### Films with (10-10) faces: calculated electron affinity and band gap

We report the electron affinity and band gap of 9 films with (10-10) faces, calculated at the r2SCAN level with GPAW.

| crystal | crystal structure | film | electron affinity (eV) | band gap (eV) |
|---|---|---|---|---|
| HgTe(10-10) | wurtzite | 8.0 Å | 4.12 | 1.009 |
| HfGeO4(10-10) | P6_3mc | 5.2 Å | 4.37 | 1.526 |
| ZnSe(10-10) | wurtzite | 7.0 Å | 3.54 | 2.390 |
| BN(10-10) | wurtzite | 8.8 Å | 2.25 | 4.295 |
| Mg4PBr5(10-10) | P-62m | 20.4 Å | 2.90 | 2.771 |
| AlInO3(10-10) | P6_3/mmc | 5.7 Å | 4.11 | 2.111 |
| Cd3TeSe2(10-10) | P6_3mc | 3.8 Å | 3.67 | 1.883 |
| SiGe(10-10) | P6_3mc | 10.2 Å, H-capped | 3.59 | 0.970 |
| Ge(10-10) | P6_3/mmc | 3.5 Å, H-capped | 3.08 | 1.902 |

As a general tendency, the electron affinity is smaller in crystals whose band gap is larger. HfGeO4(10-10) and SiGe(10-10) go against this trend: HfGeO4(10-10) has the larger band gap of the two (1.526 eV against 0.970 eV), yet its electron affinity is larger (4.37 eV against 3.59 eV).